Lattice parameter a and minimum optical phonon frequency in crystals of space group Fm-3m

For 7 crystals of space group Fm-3m, the lattice parameter a and minimum optical phonon frequency given below were calculated with vdW-DF2, using SIESTA.

```
crystal   a (Å)  min. optical phonon at Γ (cm⁻¹)
RbKCd2F6   9.04                            -96.1
RbKCa2F6   9.04                            -84.0
RbKMg2F6   8.26                            100.7
Li3Cd      6.61                            174.2
Li3Ag      6.45                            167.5
Li3Zn      6.34                            143.0
Li3Au      6.33                            156.4
```

Of the crystals listed, Li3Cd has the highest minimum optical phonon frequency (174.2 cm⁻¹) and RbKCd2F6 the lowest (-96.1 cm⁻¹). Crystals with a larger lattice parameter a generally have a lower minimum optical phonon frequency. Li3Cd and Li3Zn are one exception. Li3Cd has the larger lattice parameter a of the two, 6.61 Å compared with 6.34 Å, while its minimum optical phonon frequency, 174.2 cm⁻¹, is higher than that of Li3Zn, 143.0 cm⁻¹. The 3 crystals that contain potassium have a mean minimum optical phonon frequency of -26.5 cm⁻¹, the others a mean of 160.3 cm⁻¹. A negative entry in the phonon table represents an imaginary frequency, and the structure in this form is therefore not stable. Some of the crystals considered exist only on paper, and calculations of this type do not show whether all of them can be produced.